Calculated formation energies of 9 crystals of space group Cm are given below. Method: PBEsol. Program: VASP. The mean atomic mass is not a calculated result. It follows from the formula.

```
crystal       formation energy (eV/atom)  mean atomic mass (u)
CaMgMn3O8                         -2.200                  27.5
TiCrCN                            -0.856                  31.5
Si3Sn                              0.151                  50.7
CdGeP2                             0.054                  61.7
Mg5HgSe5S                         -1.072                  62.4
Cs4P3Cl3                          -1.080                  73.1
Ga3In4Sb4As3                      -0.134                  98.6
In8Ag6BiSb                         0.018                 118.5
CdHg3Te4                          -0.195                 153.1
```

The data show no clear dependence of formation energy on mean atomic mass. The mean atomic mass of CdGeP2 (61.7 u) is close to that of Mg5HgSe5S (62.4 u). Their formation energies differ clearly: 0.054 eV/atom against -1.072 eV/atom.